**Computed surface energy, mean nearest-neighbour distance and work function of films that contain tungsten**

I ran PBE calculations in CP2K for 13 films that contain tungsten, and the table gives the surface energy, mean nearest-neighbour distance and work function that came out of them.

```
crystal         crystal structure    film  surface energy (J/m²)  mean nearest-neighbour distance (Å)  work function (eV)
WO2(110)                 P4_2/mnm   7.0 Å                    1.4                                 1.95                 5.5
TiWO4(010)                   Cmmm  13.7 Å                    0.7                                 1.95                 4.8
NbWO4(010)                   Cmmm   7.0 Å                    1.0                                 1.96                 5.2
TaWO4(100)                   Cmmm  14.0 Å                    1.2                                 1.97                 4.2
WN(10-10)                wurtzite  10.0 Å                    1.1                                 1.99                 5.0
TiWN2(10-10)                P-3m1   4.9 Å                    1.9                                 2.05                 4.3
TiV2W(110)                Heusler   4.3 Å                    2.3                                 2.49                 4.4
WSiGe(001)                   Cmcm   6.9 Å                    1.9                                 2.54                 4.5
WMoSi2Ge2(010)               Amm2   7.0 Å                    1.9                                 2.55                 4.5
WMo(010)                     Imma   8.9 Å                    3.1                                 2.68                 4.9
WMo2(001)                    Fmmm  13.3 Å                    2.9                                 2.69                 4.0
NbW2(001)                  I4/mmm   9.7 Å                    4.4                                 2.70                 4.0
TaW3(110)                   Fm-3m   6.7 Å                    3.3                                 2.72                 4.9
```

As a tendency, the mean nearest-neighbour distance and the surface energy rise together in this table. WN(10-10) and WO2(110) go against this: with 1.99 Å against 1.95 Å, WN(10-10) has the larger mean nearest-neighbour distance, while its surface energy (1.1 J/m²) is lower than that of WO2(110) (1.4 J/m²). If I take the 4 crystals that contain oxygen, their surface energies average 1.1 J/m². For the rest of the table the average is 2.5 J/m². A similar mean nearest-neighbour distance does not guarantee a similar surface energy. WMo2(001) has 2.69 Å and NbW2(001) has 2.70 Å, but their surface energies are 2.9 J/m² and 4.4 J/m². Of all the crystals here, NbW2(001) has the highest surface energy (4.4 J/m²), while TiWO4(010) has the lowest (0.7 J/m²).